### Films that contain nickel: calculated mean nearest-neighbour distance and surface energy

We calculated the mean nearest-neighbour distance and surface energy of 17 films that contain nickel with PET-OMat-S in UPET. The results are collected in the table below.

| crystal | crystal structure | film | mean nearest-neighbour distance (Å) | surface energy (J/m²) |
|---|---|---|---|---|
| AlNiPtAs(100) | Pmn2_1 | 5.6 Å | 2.403 | 1.1 |
| MnCoNiPd(110) | Pmm2 | 4.2 Å | 2.447 | 1.6 |
| YNi2B2C(100) | I4/mmm | 7.1 Å | 1.828 | 2.0 |
| Ni2Ge(10-10) | P6_3/mmc | 13.8 Å | 2.380 | 1.6 |
| NiAs2(110) | fluorite | 8.3 Å | 2.429 | 0.5 |
| VNi2(001) | Immm | 15.0 Å | 2.502 | 2.5 |
| NiPdGe2(010) | P2_1/m | 5.3 Å | 2.376 | 1.1 |
| NiRuGe2(001) | P2_1 | 14.2 Å | 2.420 | 1.6 |
| Al2Ni(11-20) | CdI2 type | 7.0 Å | 2.414 | 1.4 |
| NiIrSi2(100) | Pmn2_1 | 7.0 Å | 2.301 | 1.8 |
| AlGaNi4Re2(100) | C2/m | 10.6 Å | 2.487 | 2.2 |
| Ni2Cu5(11-20) | R-3m | 5.1 Å | 2.433 | 1.9 |
| NiCuSi(110) | half-Heusler | 7.6 Å | 2.315 | 1.4 |
| LaNiBN(001) | P4/nmm | 22.4 Å | 1.902 | 0.7 |
| SrNiCuAs2(100) | I-4m2 | 4.1 Å | 2.481 | 0.7 |
| Al3CoNi2(010) | P2_1/m | 4.0 Å | 2.471 | 1.7 |
| MnFe2Ni(110) | Pmmm | 4.1 Å | 2.408 | 2.3 |

Among these crystals, the mean nearest-neighbour distance ranges from 1.828 Å for YNi2B2C(100) to 2.502 Å for VNi2(001). Knowing the mean nearest-neighbour distance of a crystal in this table does not tell us much about its surface energy. The mean nearest-neighbour distance of Al2Ni(11-20) is 2.414 Å and that of MnFe2Ni(110) is 2.408 Å, almost the same. Their surface energies, 1.4 J/m² and 2.3 J/m², differ clearly.